### Point defects in crystals that contain gallium: change in volume per atom and density of states near the Fermi level

This table covers 15 point defects in crystals that contain gallium. For each, it gives the change in volume per atom and density of states near the Fermi level, calculated with PBEsol in GPAW.

\begin{tabular}{lrrrr}
\hline
crystal & crystal structure & defect & change in volume (\%) & DOS within 0.4 eV of the Fermi level (states/eV per atom) \\
\hline
LiGaTe2 & R3m & Sn-doped, cell of 28 atoms & 2.07 & 0.15 \\
Li2Ga & Cmcm & Zn-doped, cell of 36 atoms & -0.01 & 0.26 \\
Ga2Cu & P4/mmm & 25\% Si & -1.32 & 0.26 \\
Li2GaAu & F-43m & 25\% Pb & 5.50 & 0.27 \\
Zn5Ga & P-6m2 & 20\% Al & 3.30 & 0.31 \\
LiGa2Ni & Heusler & Ru-doped, cell of 32 atoms & 1.16 & 0.31 \\
Li8AlGa3Rh4 & P-43m & Hg-doped, cell of 32 atoms & 1.98 & 0.33 \\
LiGa3 & Cu3Au type & Zr-doped, cell of 32 atoms & -0.06 & 0.35 \\
MnGa4 & Im-3m & Ge-doped, cell of 30 atoms & 0.02 & 0.40 \\
Al2GaAs3 & Immm & 10\% Si & -0.35 & 0.43 \\
SrGa2 & P6/mmm & Ta-doped, cell of 24 atoms & -10.31 & 0.44 \\
GaMoAs & I4mm & 20\% Pb & 9.80 & 0.47 \\
Be4GaRe & F-43m & Zn-doped, cell of 24 atoms & -0.41 & 0.47 \\
Ti6AlGaC2 & P4/mmm & 16.7\% Mg & 1.77 & 0.67 \\
Zr2Ga & I4/mcm & Zn-doped, cell of 24 atoms & -0.20 & 1.03 \\
\hline
\end{tabular}

Change in volume per atom and density of states near the Fermi level vary without a clear pattern across the table. The change in volume per atom ranges from -10.31 % for Ta-doped SrGa2 to 9.80 % for GaMoAs with 20% Pb.